### Crystals of the NiAs type that contain selenium: minimum optical phonon frequency and lattice parameter a

The table below gives calculated minimum optical phonon frequency and lattice parameter a for 6 crystals of the NiAs type that contain selenium, obtained with r2SCAN as implemented in the unnamed plane-wave code. The column giving mean atomic mass is obtained from each formula and is not an outcome of the calculations.

<table>
<tr><th>crystal</th><th>mean atomic mass (u)</th><th>min. optical phonon at Γ (cm⁻¹)</th><th>a (Å)</th></tr>
<tr><td>CdSe</td><td>95.69</td><td>57</td><td>4.02</td></tr>
<tr><td>MnSe</td><td>66.95</td><td>93</td><td>3.81</td></tr>
<tr><td>CoSe</td><td>68.95</td><td>106</td><td>3.53</td></tr>
<tr><td>MgSe</td><td>51.64</td><td>126</td><td>3.85</td></tr>
<tr><td>NbSe</td><td>85.94</td><td>131</td><td>3.43</td></tr>
<tr><td>ZrSe</td><td>85.10</td><td>162</td><td>3.53</td></tr>
</table>

Sorting the table by minimum optical phonon frequency shows that the lattice parameter a is mostly smaller where the minimum optical phonon frequency is higher, though not in every case. MgSe and MnSe go against this tendency. The minimum optical phonon frequency of MgSe is higher (126 cm⁻¹ compared with 93 cm⁻¹), but its lattice parameter a, at 3.85 Å, is larger than the 3.81 Å of MnSe. ZrSe has the highest minimum optical phonon frequency of all entries, at 162 cm⁻¹. At the other end is CdSe, with 57 cm⁻¹.